The table below lists volume per atom and formation energy for 13 crystals that contain lead, all calculated at the PBEsol level with VASP.

| crystal | volume per atom (Å³) | formation energy (eV/atom) |
|---|---|---|
| Cr4AlPbC2 (P-6m2) | 12.05 | 0.037 |
| Ti2SnPbO6 (I4mm) | 12.94 | -2.406 |
| TiSnPb2O6 (P4mm) | 13.17 | -1.953 |
| Pb3O4 (P4_2/mbc) | 18.57 | -1.095 |
| Si8PbC (R3m) | 19.48 | 0.365 |
| Zr3Hf3AlPb (R-3) | 21.05 | -0.176 |
| RhPb2 (I4/mcm) | 21.63 | -0.086 |
| GePb3C2 (Imm2) | 22.26 | 1.154 |
| ZrAuPb2 (P4/nmm) | 22.78 | -0.173 |
| Ca2AgPb (Amm2) | 27.45 | -0.414 |
| In5Pb3 (C222) | 27.50 | 0.015 |
| Cd3Pb2SeS4 (Imm2) | 29.03 | -0.458 |
| Hg2Pb4SeS5 (P3m1) | 31.54 | -0.267 |

Across these crystals, volume per atom does not follow formation energy in any obvious way.

These calculations leave open whether all the crystals can be made, and some are known only on paper.